### Table of minimum optical phonon frequency, maximum zone-centre phonon frequency without LO shift and volume per atom for crystals that contain sodium

Each of the 11 crystals that contain sodium in the table was calculated with PET-OMat-S in UPET 0.3.1, and the rows give the resulting minimum optical phonon frequency, maximum zone-centre phonon frequency without LO shift and volume per atom.

| crystal | structure | min. optical phonon at Γ (cm⁻¹) | max. phonon at Γ, no LO shift (cm⁻¹) | volume per atom (Å³) |
|---|---|---|---|---|
| KNaCr2F8 | Immm | 91.90 | 573 | 15.3 |
| Na2PdO6 | R-3 | 90.12 | 825 | 11.9 |
| Na2Al2SiSb | P4mm | 87.86 | 310 | 24.1 |
| Na2NiAs2 | Cmcm | 57.91 | 332 | 21.2 |
| Na3CrCl6 | P-31c | 44.52 | 332 | 25.1 |
| Na2SO4 | Cmcm | 27.09 | 1126 | 13.0 |
| K3Na3Bi2 | P-6m2 | 25.00 | 145 | 39.6 |
| NaLaSi4 | Pmmm | -66.52 | 447 | 21.6 |
| NaAuSe | P4/nmm | -77.70 | 158 | 22.0 |
| NaBiSe2 | P4/mmm | -141.82 | 202 | 26.4 |
| NaW3O9 | P6/mmm | -376.81 | 666 | 14.5 |

Crystals with a larger volume per atom tend to have a lower maximum zone-centre phonon frequency without LO shift. The tendency does not hold for Na3CrCl6 compared with NaAuSe. With 25.1 Å³ its volume per atom is larger than the 22.0 Å³ of NaAuSe, while its maximum zone-centre phonon frequency without LO shift of 332 cm⁻¹ is higher than 158 cm⁻¹. The volume per atom spans from 11.9 Å³ for Na2PdO6 to 39.6 Å³ for K3Na3Bi2. The 3 crystals that contain oxygen have a mean volume per atom of 13.1 Å³, the others one of 24.4 Å³.

In the phonon table, negative frequencies stand for imaginary ones. An imaginary frequency means that the structure is not stable in this form.